**Gap between filled and empty levels and substitution energy of indium-doped crystals that contain gallium**

Calculations with PBEsol in VASP 6.6.1 yielded the gap between filled and empty levels and substitution energy of 7 indium-doped crystals that contain gallium, which are listed below.

| crystal | crystal structure | defect | gap between filled and empty levels (eV) | substitution energy (eV) |
|---|---|---|---|---|
| ScAl2GaO6 | R3 | In-doped, cell of 40 atoms | 4.2 | 1.1 |
| Sc3Al2GaN6 | Cm | In-doped, cell of 24 atoms | 2.7 | 2.9 |
| GaP | wurtzite | In-doped, cell of 36 atoms | 1.3 | 0.6 |
| Ga6As5P | P3m1 | In-doped, cell of 36 atoms | 0.6 | 0.2 |
| ThGa2 | I4_1/amd | In-doped, +1.6% biaxial strain in the (001) plane, cell of 30 atoms | 0.0 | 0.8 |
| GaCuHg2S4 | I-4 | In-doped, cell of 32 atoms | 0.0 | -0.1 |
| Ga6Sb5As | Pmm2 | In-doped, cell of 24 atoms | 0.0 | 0.2 |

The data suggest that the gap between filled and empty levels is generally larger in crystals whose substitution energy is higher. An exception is In-doped ThGa2: its substitution energy (0.8 eV) is higher than that of In-doped Ga6As5P (0.2 eV), yet its gap between filled and empty levels (0.0 eV) is smaller than that of In-doped Ga6As5P (0.6 eV). Defect energies are reported for neutral defects, with the pure elements as the reservoirs for the exchanged atoms.